For 14 crystals of space group R3m, the elastic constant C12 and transverse speed of sound were calculated with PET-OMAD-S in UPET and are given in the table.

| crystal | C12 (GPa) | transverse speed of sound (km/s) |
|---|---|---|
| Hf3VC2N2 | 132.07 | 3.7 |
| YSc2AlN4 | 120.63 | 5.1 |
| Sc2Al2GaN5 | 109.54 | 4.2 |
| Al4As2PN | 77.37 | 3.0 |
| PtPbTeSe | 50.49 | 1.2 |
| Al3BAs4 | 49.50 | 3.2 |
| Mg4CdS5 | 48.69 | 2.5 |
| AlGa3InP5 | 47.97 | 3.2 |
| AgSbTeSe | 47.24 | 1.7 |
| Mg3BeSeS3 | 44.43 | 2.6 |
| Cd5Te2Se2S | 36.35 | 1.6 |
| Cd4Te2SeS | 34.57 | 1.6 |
| MgTe | 32.55 | 1.7 |
| NaAsSe2 | 29.85 | 2.1 |

The elastic constant C12 ranges from 29.85 GPa for NaAsSe2 to 132.07 GPa for Hf3VC2N2. Where the elastic constant C12 is higher, the transverse speed of sound is usually higher too. PtPbTeSe does not follow this tendency. Compared with Mg3BeSeS3, it has the higher elastic constant C12 (50.49 GPa against 44.43 GPa), but the lower transverse speed of sound (1.2 km/s against 2.6 km/s). In addition, Cd5Te2Se2S deviates from the tendency when compared with NaAsSe2. Its elastic constant C12 is higher (36.35 GPa compared with 29.85 GPa), whereas its transverse speed of sound is lower than that of NaAsSe2 (1.6 km/s compared with 2.1 km/s). The mean elastic constant C12 is 109.90 GPa for the 4 crystals that contain nitrogen and 42.16 GPa for all others in the table.